**Computed volume per atom and density across crystals that contain cadmium**

Calculated with PBE in VASP 6.6.1, the volume per atom and density of 7 crystals that contain cadmium are collected in the table below. No calculation enters the mean atomic mass, which the formula alone fixes.

| crystal | structure | volume per atom (Å³) | density (g/cm³) | mean atomic mass (u) |
|---|---|---|---|---|
| CdSe | P2_12_12_1 | 34.58 | 4.595 | 95.7 |
| CdSe | P2_1 | 34.44 | 4.614 | 95.7 |
| Cd2S | P-4m2 | 26.01 | 5.467 | 85.6 |
| CdCu3Mo | Pm-3m | 20.85 | 6.355 | 79.8 |
| Cd2P3 | R-3c | 21.67 | 4.870 | 63.5 |
| Be2Cd | rutile | 17.06 | 4.232 | 43.5 |
| CdH2 | R-3m | 13.85 | 4.573 | 38.1 |

Crystals with a higher mean atomic mass mostly have a larger volume per atom as well. CdCu3Mo and Cd2P3 run against this tendency: CdCu3Mo has the higher mean atomic mass (79.8 u against 63.5 u), yet its volume per atom is smaller, 20.85 Å³ against 21.67 Å³. CdSe (P2_12_12_1) has the largest volume per atom, 34.58 Å³, while CdH2 has the smallest, 13.85 Å³.